Germanium-doped crystals that contain oxygen: calculated substitution energy and change in volume per atom

Using SevenNet 0.13.0, I obtained the substitution energy and change in volume per atom of 15 germanium-doped crystals that contain oxygen at the SevenNet-0 level. These calculated values are listed in the table.

| crystal | crystal structure | defect | substitution energy (eV) | change in volume (%) |
|---|---|---|---|---|
| LaSc2RuO6 | R3 | Ge-doped, cell of 40 atoms | -1.89 | -0.51 |
| SnSiO4 | C222_1 | Ge-doped, cell of 24 atoms | -0.84 | -3.56 |
| SnO2 | P4_2/mnm | Ge-doped, cell of 24 atoms | 0.45 | -2.89 |
| In2O3 | R-3c | Ge-doped, cell of 30 atoms | 0.69 | -1.76 |
| Ga3InO6 | R3 | Ge-doped, cell of 40 atoms | 1.14 | 0.12 |
| ScGa2InO6 | P-3m1 | Ge-doped, cell of 30 atoms | 1.32 | 0.51 |
| YGaO3 | Pnma | Ge-doped, cell of 40 atoms | 1.33 | 0.20 |
| CsPH2O4 | P2_1/m | Ge-doped, cell of 32 atoms | 3.78 | 4.55 |
| Al2PbO4 | Ama2 | Ge-doped, cell of 42 atoms | 3.84 | 0.67 |
| KBe2BO3F2 | R32 | Ge-doped, cell of 36 atoms | 4.01 | 2.97 |
| BPO4 | I-4 | Ge-doped, cell of 30 atoms | 4.11 | 3.59 |
| ScAlGa2O6 | R3 | Ge-doped, cell of 40 atoms | 4.17 | 0.78 |
| TaNbAl2O8 | Cm | Ge-doped, cell of 36 atoms | 4.40 | 0.42 |
| LaYAl2O6 | Imm2 | Ge-doped, cell of 40 atoms | 4.92 | 0.93 |
| LiTaO3 | R3c | Ge-doped, cell of 40 atoms | 8.48 | 4.30 |

I observe a general tendency for the change in volume per atom to be larger in crystals whose substitution energy is higher, with some exceptions. The trend breaks down for Ge-doped TaNbAl2O8 relative to Ge-doped CsPH2O4. Its substitution energy is higher, at 4.40 eV against 3.78 eV, but its change in volume per atom is smaller, at 0.42 % against 4.55 %. At 8.48 eV, the substitution energy of Ge-doped LiTaO3 is the highest in the table. The lowest substitution energy, -1.89 eV, belongs to Ge-doped LaSc2RuO6.

The defects considered here carry no charge. Their energies are referenced to the pure elements, with which atoms are exchanged.